The band gap and volume per atom given here for 14 crystals of space group P-43m were obtained by calculation, using HSE06 as implemented in the unnamed plane-wave code. Unlike the other columns, the mean atomic mass was not calculated but taken from the formula of each crystal.

```
crystal,mean atomic mass (u),band gap (eV),volume per atom (Å³)
ZnHg3Te4,147.2,0.425,33.6
In4BiSb3,129.2,0.000,35.9
HgPb3S4,118.8,0.669,33.3
VAg3Te4,110.6,1.360,34.3
Mn3CdTe4,98.5,1.490,33.5
SiGe4Sn3,84.3,0.353,26.7
GaIn3N4,58.8,0.968,14.4
ScIn3N4,55.7,2.091,15.2
ScGa3N4,38.8,3.655,12.1
Sc3InN4,38.2,3.456,14.6
ScAl3N4,22.7,4.474,11.3
B4AsN3,20.0,1.639,7.6
CuBC4N4,17.8,4.821,16.1
ScB3N4,16.7,4.223,7.7
```

As a general tendency, the band gap is smaller where the mean atomic mass is higher. Not every pair follows the trend. ScGa3N4, whose mean atomic mass is higher than that of B4AsN3 (38.8 u versus 20.0 u), has a band gap of 3.655 eV, which is larger than the 1.639 eV found for B4AsN3. CuBC4N4 has the largest band gap in this set, 4.821 eV, while In4BiSb3 has the smallest, 0.000 eV. The series ScB3N4 4.223 eV, ScAl3N4 4.474 eV, ScGa3N4 3.655 eV, ScIn3N4 2.091 eV replaces one element by the next heavier member of its group each time. The band gap does not change in one direction throughout.